We start with a table of 6 point defects in crystals that contain platinum. Its columns show the defect formation energy and density of states near the Fermi level, each calculated with Quantum ESPRESSO at the PBE level.

| crystal | crystal structure | defect | defect formation energy (eV) | DOS within 0.4 eV of the Fermi level (states/eV per atom) |
|---|---|---|---|---|
| Zn2Pt | antifluorite | H interstitial, cell of 25 atoms | 0.54 | 0.307 |
| CuPt3 | Cu3Au type | Cu vacancy, cell of 31 atoms | 0.71 | 0.901 |
| Hg4Pt | Im-3m | H interstitial, cell of 26 atoms | 0.78 | 0.215 |
| PtSb | NiAs type | Sb vacancy, cell of 31 atoms | 1.54 | 0.507 |
| AlCuPt2 | P4/mmm | Pt vacancy, cell of 31 atoms | 1.90 | 0.242 |
| PdPt3Si2 | C222 | Pt vacancy (site 3 of 3), cell of 23 atoms | 1.94 | 0.346 |

The density of states near the Fermi level ranges from 0.215 states/eV per atom for the H interstitial in Hg4Pt up to 0.901 states/eV per atom for the Cu vacancy in CuPt3. There is no clear link between the defect formation energy and the density of states near the Fermi level among these crystals. The defects are neutral, and their energies are for atoms exchanged with the pure elements.